The table below lists the maximum atomic spin moment and gap between filled and empty levels of 13 lead-doped crystals, as calculated with r2SCAN in VASP. Before the present calculations, PBE had been used to relax the crystal structures.

```
crystal    crystal structure                                                               defect  max. spin moment of an atom (μB)  gap between filled and empty levels (eV)
BiSbTe2Se                  –                                    Pb-doped, sheet, cell of 20 atoms                               0.1                                      0.00
GaAlN2                  C222  Pb-doped, −0.5% biaxial strain in the (110) plane, cell of 32 atoms                               0.1                                      0.00
Al2GaInP4              P-42m                                           Pb-doped, cell of 32 atoms                               0.1                                      0.00
GaInS3                    Cm                                           Pb-doped, cell of 30 atoms                               0.2                                      0.09
YSc4N5                  Immm                                           Pb-doped, cell of 30 atoms                               0.2                                      0.18
Al5GaN6                 P31m                                           Pb-doped, cell of 36 atoms                               0.2                                      0.21
Al2GaInO6                 R3                                           Pb-doped, cell of 40 atoms                               0.2                                      0.23
Sc2CdS4                  I-4                                           Pb-doped, cell of 35 atoms                               0.1                                      0.35
Al3GaO6                  R-3                                           Pb-doped, cell of 40 atoms                               0.3                                      0.35
AlBO3                   R-3c                                           Pb-doped, cell of 40 atoms                               0.3                                      0.45
AlBN2                   P3m1                                           Pb-doped, cell of 36 atoms                               0.3                                      0.61
AlGaB4N6                P3m1                                           Pb-doped, cell of 48 atoms                               0.3                                      0.82
NaLuO2              I4_1/amd                                           Pb-doped, cell of 32 atoms                               0.3                                      0.90
```

Taking separately the 3 crystals that contain boron, one obtains a mean gap between filled and empty levels of 0.63 eV. The other crystals give a mean of 0.23 eV. On the whole, gap between filled and empty levels and maximum atomic spin moment move in the same direction across the table, although individual crystals depart from this. Pb-doped Sc2CdS4 and Pb-doped GaInS3 form an exception: the larger gap between filled and empty levels belongs to Pb-doped Sc2CdS4 (0.35 eV, compared with 0.09 eV), whereas its maximum atomic spin moment (0.1 μB) is smaller than that of Pb-doped GaInS3 (0.2 μB).